What follows are calculated mean nearest-neighbour distance and surface energy for 15 films that contain carbon. I did the calculations in SevenNet 0.13.0 at the SevenNet-0 level.

```
crystal          crystal structure    film  mean nearest-neighbour distance (Å)  surface energy (J/m²)
ZrNbC2(11-20)                 R-3m   6.4 Å                                2.154                  2.860
SiSnC(11-20)                  P3m1   5.5 Å                                1.994                  0.806
V2AsC(11-20)              P6_3/mmc   7.7 Å                                2.123                  1.959
TiC(10-10)                P6_3/mmc   6.2 Å                                2.071                  2.058
ZrTiCN(110)                 P4/mmm  11.2 Å                                2.154                  1.268
Hf2TiCN2(11-20)               P3m1   7.9 Å                                2.116                  2.471
Ti3CN2(10-10)                P-3m1   5.2 Å                                1.937                  2.692
Ag4GeCS6(010)                   Cm  11.8 Å                                2.130                  0.036
CrMoC2(10-10)                P-3m1   9.7 Å                                2.039                  1.491
HfC(001)                 rock salt  13.9 Å                                2.280                  1.713
Si2GeC(110)                  I-42d   5.3 Å                                1.965                  0.845
LuC2(100)                   I4/mmm   8.8 Å                                1.660                  0.951
HfTiC(11-20)                   R3m   4.7 Å                                2.066                  2.326
Hf2CO(10-10)                  R-3m   5.6 Å                                2.119                  2.072
CsCSN(100)                    Pnma  11.9 Å                                1.801                  0.094
```

HfC(001) comes out on top in mean nearest-neighbour distance at 2.280 Å, while LuC2(100) sits at the bottom with 1.660 Å. In this table, mean nearest-neighbour distance does not follow surface energy in any consistent direction.